# Table of density of states near the Fermi level, outward shift of the neighbours and maximum shift of a host atom for point defects in crystals that contain copper

Below are 19 point defects in crystals that contain copper with their density of states near the Fermi level, outward shift of the neighbours and maximum shift of a host atom. The values come from r2SCAN calculations run in VASP.

```
crystal,crystal structure,defect,DOS within 0.4 eV of the Fermi level (states/eV per atom),mean outward shift of neighbours (Å),max. shift of a host atom (Å)
Al5CuWMo,P4/mmm,"W-on-Mo antisite, cell of 32 atoms",0.1,-0.001,0.005
Cu7Ir,P4/mmm,"Cu vacancy (site 2 of 4), cell of 31 atoms",0.6,-0.020,0.027
Cu3Pt,Cu3Au type,"Cu vacancy, cell of 31 atoms",0.5,-0.022,0.034
MgCu2,cubic Laves,"Cu vacancy, cell of 23 atoms",0.3,-0.041,0.041
Ba2CuHgO4,P4/mmm,"Hg-on-Ba antisite, cell of 32 atoms",0.1,-0.002,0.054
Al6CuPt,P4/mmm,"Cu-on-Al antisite (site 1 of 3), cell of 32 atoms",0.4,-0.032,0.063
AlCu3,Pmmm,"Al vacancy, cell of 31 atoms",0.3,-0.040,0.075
Cu5Pt,Cmmm,"Pt-on-Cu antisite (site 3 of 3), cell of 36 atoms",0.3,0.040,0.077
GaCuS2,R-3m,"Cu vacancy, cell of 27 atoms",0.4,0.077,0.080
NaCu4S4,P-3m1,"Na vacancy, cell of 35 atoms",0.3,-0.031,0.086
Al4CuPt,I422,"Al-on-Cu antisite, cell of 24 atoms",0.3,0.069,0.112
Mg3CdCu8,P-4m2,"Cu-on-Mg antisite (next to 12 Cu and 4 Mg), cell of 24 atoms",0.4,-0.036,0.114
Al3CuAg,P3m1,"Al vacancy (12-fold site), cell of 29 atoms",0.3,-0.042,0.122
LuZnCuAs2,P3m1,"Zn vacancy, cell of 29 atoms",0.2,-0.073,0.126
AlCu,C2/m,"Al vacancy (next to 6 Al and 6 Cu), cell of 29 atoms",0.2,-0.050,0.132
KCu4Se3,P4/mmm,"Cu vacancy, cell of 31 atoms",0.5,-0.066,0.179
CuAsS,Pnma,"Cu-on-As antisite, cell of 24 atoms",0.3,0.029,0.204
Cu2Pt,I4/mmm,"Pt-on-Cu antisite, cell of 27 atoms",0.4,-0.002,0.274
SrCuSb,P6_3/mmc,"Sb-on-Cu antisite, cell of 24 atoms",0.2,0.337,0.337
```

The maximum shift of a host atom and the density of states near the Fermi level show no clear relation in this table. The maximum shift of a host atom ranges from 0.005 Å for the W-on-Mo antisite in Al5CuWMo to 0.337 Å for the Sb-on-Cu antisite in SrCuSb.